Calculations with PBE in VASP 6.6.1 were carried out for 10 crystals of space group Cc that contain silicon. The table gives the resulting formation energy and band gap. Unlike the other columns, the mean atomic mass is derived from the formula alone and was not calculated.

```
crystal	formation energy (eV/atom)	band gap (eV)	mean atomic mass (u)
SiGe3O8	-1.85	1.9	31.16
NiPtSi2	-0.58	0.0	77.49
TiSiN2O	-1.71	2.4	23.99
PdPtSi2	-0.61	0.0	89.42
SiGeSnS6	-0.39	1.7	45.75
Si3Ge4Sn	0.08	0.0	61.69
Si5GeSb8	0.28	0.0	84.80
Si2CSO	-0.84	2.7	23.25
Si5GeP8	0.01	0.6	32.92
SiGeSnSe6	-0.29	1.1	77.03
```

With a mean atomic mass of 77.49 u, NiPtSi2 is close to SiGeSnSe6 (77.03 u). Their band gaps, however, are clearly different: 0.0 eV for NiPtSi2 and 1.1 eV for SiGeSnSe6. Across the table, the band gap tends to decrease as the mean atomic mass increases, though not in every case. The tendency does not hold for SiGeSnS6 and Si5GeP8: with 45.75 u the mean atomic mass of SiGeSnS6 is higher than the 32.92 u of Si5GeP8, while the band gap of SiGeSnS6, 1.7 eV, is larger than that of Si5GeP8, 0.6 eV. The mean band gap is 2.3 eV for the 3 crystals that contain oxygen and 0.5 eV for all other crystals in the table.